Table of change in volume per atom and maximum gap near the Fermi level for point defects in crystals that contain tellurium

This table lists the change in volume per atom and maximum gap near the Fermi level of 9 point defects in crystals that contain tellurium. All values were calculated with r2SCAN in the unnamed plane-wave code.

```
crystal,crystal structure,defect,change in volume (%),max. gap near the Fermi level (eV)
ZnCdTe2,P3m1,"Al-doped, cell of 36 atoms",1.041,1.00
Pb5Te3Se2,R-3m,"Li-doped, cell of 30 atoms",-2.067,1.03
Mg2Cd3Te3Se2,Cm,"Sb-doped, cell of 30 atoms",-0.181,1.24
NbAu3Te4,P-43m,"Bi-doped, cell of 32 atoms",0.147,1.00
ZnTe,zinc blende,3.7% Ga,0.826,1.22
MgHgTeSe,R3m,"Sb-doped, cell of 28 atoms",1.077,0.77
MgCu2GeTe4,I-42m,12.5% As,-3.232,0.31
BaTe2O6,Cmcm,"K-doped, cell of 36 atoms",0.959,1.66
CdTe,wurtzite,"Cu-doped, cell of 36 atoms",-1.941,1.13
```

Sort the crystals by the maximum gap near the Fermi level, and the change in volume per atom shows no clear pattern. The mean maximum gap near the Fermi level is 0.77 eV for the 3 crystals that contain magnesium. It is 1.17 eV for all the others. Of all crystals here, K-doped BaTe2O6 has the largest maximum gap near the Fermi level: 1.66 eV. MgCu2GeTe4 with 12.5% As has the smallest maximum gap near the Fermi level: 0.31 eV.